# Mean nearest-neighbour distance, density and minimum direct gap of crystals that contain silver

Calculations with PBEsol in VASP 6.6.1 gave the mean nearest-neighbour distance, density and minimum direct gap listed here for 9 crystals that contain silver.

```json
[
  {"crystal": "La3AgSiS7", "structure": "P6_3", "mean nearest-neighbour distance (Å)": 2.415, "density (g/cm³)": 4.9, "minimum direct gap (eV)": 2.0},
  {"crystal": "KAg2PS4", "structure": "I-42m", "mean nearest-neighbour distance (Å)": 2.313, "density (g/cm³)": 3.9, "minimum direct gap (eV)": 1.7},
  {"crystal": "YAgTe2", "structure": "P-42_1m", "mean nearest-neighbour distance (Å)": 2.887, "density (g/cm³)": 6.7, "minimum direct gap (eV)": 0.8},
  {"crystal": "NbAgS3", "structure": "R3c", "mean nearest-neighbour distance (Å)": 2.363, "density (g/cm³)": 5.0, "minimum direct gap (eV)": 0.5},
  {"crystal": "Ag2AuI3", "structure": "Cmcm", "mean nearest-neighbour distance (Å)": 2.824, "density (g/cm³)": 7.9, "minimum direct gap (eV)": 0.2},
  {"crystal": "AlAgS2", "structure": "P6_3/mmc", "mean nearest-neighbour distance (Å)": 2.346, "density (g/cm³)": 4.3, "minimum direct gap (eV)": 1.9},
  {"crystal": "ScAgO2", "structure": "R3m", "mean nearest-neighbour distance (Å)": 2.104, "density (g/cm³)": 5.9, "minimum direct gap (eV)": 1.9},
  {"crystal": "Li7AgO4", "structure": "P2/m", "mean nearest-neighbour distance (Å)": 1.815, "density (g/cm³)": 2.5, "minimum direct gap (eV)": 2.5},
  {"crystal": "ZnAgF3", "structure": "cubic perovskite", "mean nearest-neighbour distance (Å)": 2.161, "density (g/cm³)": 6.0, "minimum direct gap (eV)": 2.2}
]
```

At 2.5 eV, the minimum direct gap of Li7AgO4 is the largest in the table. The smallest is that of Ag2AuI3, at 0.2 eV. Across the table, the mean nearest-neighbour distance tends to be smaller in crystals whose minimum direct gap is larger. La3AgSiS7 departs from this pattern relative to KAg2PS4. Its minimum direct gap is larger, 2.0 eV against 1.7 eV, while its mean nearest-neighbour distance is larger, 2.415 Å against 2.313 Å.